### The Fermi velocities of crystals with the rock-salt structure

Calculations with LDA in FLEUR MaX-R8.1 give the Fermi velocities of the 13 crystals with the rock-salt structure collected in the table. The crystal structures had been relaxed beforehand with another method, r2SCAN. The mean atomic mass follows from the formula of each crystal and is not among the calculated results.

```
crystal  mean Fermi velocity (×10⁵ m/s)  mean atomic mass (u)
NiH                               4.272                 29.85
GaP                               8.390                 50.35
MoN                               6.053                 54.98
ZrS                               7.968                 61.64
AgF                               2.134                 63.43
TaB                               6.219                 95.88
HfN                              11.012                 96.25
TaC                               9.545                 96.48
TaP                               7.143                105.96
HgS                               5.792                116.33
CdTe                              5.713                120.00
SnSb                             13.212                120.23
HgSe                              6.651                139.78
```

Ordering the crystals by mean atomic mass does not bring any evident order to their Fermi velocity. Compare CdTe and SnSb. Their mean atomic mass is almost equal, at 120.00 u and 120.23 u, whereas the Fermi velocity is 5.713 ×10⁵ m/s for the one and 13.212 ×10⁵ m/s for the other.